**Table of maximum atomic spin moment and gap between filled and empty levels for point defects in crystals that contain oxygen**

Below are the maximum atomic spin moment and gap between filled and empty levels of 9 point defects in crystals that contain oxygen. All values come from calculations with LDA+U in SIESTA 5.4.2. The structures used here come from an earlier relaxation with PBE.

| crystal | crystal structure | defect | max. spin moment of an atom (μB) | gap between filled and empty levels (eV) |
|---|---|---|---|---|
| Li2Mn3CdO8 | R-3m | Mn interstitial, cell of 29 atoms | 4.70 | 0.141 |
| FeAgMo2O8 | P2 | Cu interstitial, cell of 25 atoms | 4.09 | 0.238 |
| MnSiO4 | Cmmm | Fe-doped, cell of 36 atoms | 3.53 | 0.000 |
| CrAgO2 | R-3m | Zn-doped, cell of 28 atoms | 2.91 | 0.000 |
| SrTiO3 | cubic perovskite | Cr-doped, cell of 40 atoms | 2.32 | 0.000 |
| BaTiO3 | C222_1 | Ti-on-Ba antisite (site 1 of 2), cell of 30 atoms | 0.94 | 0.035 |
| ZnBeO2 | P3m1 | Cu-doped, cell of 36 atoms | 0.66 | 0.705 |
| NaCoO2 | R-3m | Co vacancy, cell of 27 atoms | 0.35 | 0.248 |
| LiCuAg6O4 | I222 | N-doped, cell of 24 atoms | 0.35 | 0.020 |

In this table, the maximum atomic spin moment and the gap between filled and empty levels show no clear relation to each other.